In this table you will find 14 crystals of three elements. I computed their isotopically pure lattice thermal conductivity at 300 K, band gap and minimum optical phonon frequency with r2SCAN, running the unnamed code.

| crystal | lattice thermal conductivity at 300 K, single isotopes (W/(m K)) | band gap (eV) | min. optical phonon at Γ (cm⁻¹) |
|---|---|---|---|
| Al4GaN5 (I-4) | 107 | 4.0 | 256 |
| Al6AsN5 (P31m) | 51 | 3.5 | 182 |
| HfSn3O8 (Cmmm) | 30 | 2.7 | 102 |
| TiGeO4 (Pmc2_1) | 9 | 3.2 | 93 |
| GaAlP2 (Pmn2_1) | 48 | 1.8 | 89 |
| AlGa3P4 (Amm2) | 54 | 1.9 | 84 |
| MoPbO4 (I4_1/a) | 1 | 3.0 | 60 |
| ZrHf3S8 (P2/m) | 4 | 0.9 | 55 |
| Al3Ga2Sb5 (I-4m2) | 38 | 1.0 | 48 |
| AlGaBi2 (I-42d) | 20 | 0.0 | 40 |
| Ga4Sb3As (P3m1) | 20 | 0.0 | 40 |
| Ga6SbP5 (P3m1) | 33 | 0.0 | 39 |
| Zn3Se2S (P3m1) | 14 | 2.0 | 35 |
| BeCd2Se3 (P3m1) | 2 | 1.4 | 23 |

On the whole, crystals with a higher minimum optical phonon frequency also have a larger band gap, though the rule is not strict. Not every pair fits. For ZrHf3S8 and Zn3Se2S the minimum optical phonon frequency is 55 cm⁻¹ and 35 cm⁻¹, the band gap 0.9 eV and 2.0 eV, so ZrHf3S8 has the smaller band gap in spite of its higher minimum optical phonon frequency. If I average the minimum optical phonon frequency over the 6 crystals that contain aluminium, I get 116 cm⁻¹. For the rest the mean is 56 cm⁻¹. If we sort the table by minimum optical phonon frequency, BeCd2Se3 comes at one end with 23 cm⁻¹ and Al4GaN5 at the other with 256 cm⁻¹.